### Calculated density of states near the Fermi level, mean nearest-neighbour distance, work function and surface energy for films with (10-10) faces

For 9 films with (10-10) faces, the density of states near the Fermi level, mean nearest-neighbour distance, work function and surface energy were calculated with PBE in VASP. The results are listed in the table below.

| crystal | crystal structure | film | DOS within 0.2 eV of the Fermi level (states/eV per atom) | mean nearest-neighbour distance (Å) | work function (eV) | surface energy (J/m²) |
|---|---|---|---|---|---|---|
| Ti(10-10) | hcp | 5.1 Å | 2.100 | 2.7416 | 3.969 | 2.0 |
| CoRh(10-10) | NiAs type | 9.2 Å | 1.341 | 2.5207 | 4.792 | 1.9 |
| CoPt(10-10) | R-3m | 4.7 Å | 1.280 | 2.4791 | 5.056 | 1.9 |
| RuMoP(10-10) | P-62m | 10.5 Å | 0.947 | 2.3537 | 4.093 | 2.5 |
| TiAl3Ni2(10-10) | P-3m1 | 4.8 Å | 0.893 | 2.4351 | 4.409 | 1.4 |
| VMoAs2(10-10) | P-3m1 | 5.7 Å | 0.890 | 2.5417 | 4.676 | 1.1 |
| InCd3(10-10) | R-3m | 3.9 Å | 0.589 | 3.0634 | 3.832 | 0.4 |
| TiWC2(10-10) | R-3m | 3.5 Å | 0.554 | 2.0500 | 3.930 | 2.6 |
| MnBi(10-10) | NiAs type | 14.9 Å | 0.471 | 2.8313 | 4.285 | 0.6 |

Sorted by mean nearest-neighbour distance, the crystals fall roughly into the reverse order by surface energy. A larger mean nearest-neighbour distance usually comes with a lower surface energy. The tendency does not hold for Ti(10-10) and TiAl3Ni2(10-10). The mean nearest-neighbour distance of Ti(10-10), 2.7416 Å, is larger than that of TiAl3Ni2(10-10), 2.4351 Å, but its surface energy, 2.0 J/m², is higher than the 1.4 J/m² of TiAl3Ni2(10-10).